### Density, volume per atom and longitudinal speed of sound of crystals that contain vanadium

For this exercise we take 7 crystals that contain vanadium and tabulate their density, volume per atom and longitudinal speed of sound, values that were calculated with r2SCAN using the unnamed plane-wave code. Unlike the other columns, the mean atomic mass needs no calculation of this kind, since it follows from the formula.

```
crystal	structure	density (g/cm³)	mean atomic mass (u)	volume per atom (Å³)	longitudinal speed of sound (km/s)
TiVC2	P4/mmm	5.38	31	9.5	10.318
VMoGe4	Cmme	8.19	73	14.8	6.390
VWB4	Pmma	9.29	46	8.3	7.840
HfNb2VN4	P-6m2	9.43	59	10.4	7.705
Ta2VB6	R-3m	10.08	53	8.7	7.742
Ta2VN3	P-62m	11.65	76	10.8	7.051
TaVRuW	F-43m	14.27	129	15.0	5.398
```

The longitudinal speed of sound ranges from 5.398 km/s for TaVRuW up to 10.318 km/s for TiVC2. There is a general tendency for the longitudinal speed of sound to be lower in crystals whose mean atomic mass is higher, even if not every pair follows it.

A case that runs against it is Ta2VN3, whose mean atomic mass of 76 u exceeds the 73 u of VMoGe4, while its longitudinal speed of sound of 7.051 km/s is higher than the value for VMoGe4, 6.390 km/s. If we split the table, the 3 crystals that contain tantalum come to a mean longitudinal speed of sound of 6.730 km/s, and the remaining ones to 8.063 km/s.